We calculated the volume per atom and shear modulus of 14 crystals of space group Pm-3m with PBE, using Quantum ESPRESSO 7.5, and collect the results in the table below.

| crystal | volume per atom (Å³) | shear modulus (GPa) |
|---|---|---|
| Y3TiN4 | 13.477 | 133.1 |
| Ge | 19.892 | 23.7 |
| CsK3F4 | 22.433 | 13.6 |
| Sn3PbTe4 | 33.519 | 26.6 |
| BaSr3F8 | 17.688 | 29.0 |
| Zr3NbN4 | 11.775 | 148.2 |
| Hf3TiN4 | 11.284 | 164.7 |
| Zn3CdO4 | 11.181 | 53.6 |
| La4PS3 | 25.990 | 43.3 |
| YGa3N4 | 11.463 | 98.7 |
| Hf4C3N | 12.368 | 191.6 |
| Y4PN3 | 16.936 | 95.9 |
| Sc4SN3 | 13.036 | 122.8 |
| Hf3CrN4 | 11.291 | 158.9 |

Among the crystals considered, Sn3PbTe4 has the largest volume per atom (33.519 Å³), whereas Zn3CdO4 has the smallest volume per atom (11.181 Å³). For the majority of entries, a crystal whose shear modulus is higher than that of another has a smaller volume per atom. For Hf4C3N and Zn3CdO4 the trend is reversed: Hf4C3N has the higher shear modulus of the two (191.6 GPa against 53.6 GPa), while its volume per atom is larger (12.368 Å³ against 11.181 Å³). For the 8 crystals that contain nitrogen, we obtain a mean volume per atom of 12.704 Å³, while the rest average 21.784 Å³.